**Results for point defects in crystals that contain rhodium: distance to the site's neighbours and substitution energy**

For 8 point defects in crystals that contain rhodium, the distance to the site's neighbours and substitution energy were calculated with MACE-MPA-0 using MACE, and the results are given below.

| crystal | crystal structure | defect | mean distance to neighbours (Å) | substitution energy (eV) |
|---|---|---|---|---|
| Co3RhSi4 | R3 | As-doped, cell of 32 atoms | 2.645 | 1.25 |
| Rh | fcc | Ag-doped, cell of 27 atoms | 2.751 | 1.13 |
| Ti2Al2RhRu3 | P4/mmm | Mn-doped, cell of 32 atoms | 2.817 | 1.11 |
| Zr2Rh | I4/mcm | Ni-doped, cell of 24 atoms | 2.780 | 0.77 |
| CuRh2Si | Heusler | Pd-doped, cell of 32 atoms | 2.570 | 0.28 |
| YRh2Si2 | I4/mmm | Pt-doped, cell of 25 atoms | 2.457 | 0.19 |
| CaRh2 | cubic Laves | Ni-doped, cell of 24 atoms | 2.632 | 0.17 |
| Rh2Bi | antifluorite | Al-doped, cell of 24 atoms | 2.526 | -1.62 |

Crystals with a higher substitution energy mostly had a larger distance to the site's neighbours as well. As-doped Co3RhSi4 and Mn-doped Ti2Al2RhRu3 did not follow this tendency. As-doped Co3RhSi4 had the higher substitution energy of the two (1.25 eV against 1.11 eV), but its distance to the site's neighbours of 2.645 Å was smaller than the 2.817 Å of Mn-doped Ti2Al2RhRu3. Of the entries, 3 contain silicon. Their mean distance to the site's neighbours was 2.557 Å, compared with 2.701 Å for the others.

All defects were treated as neutral. Their energies referred to atoms exchanged with the pure elements.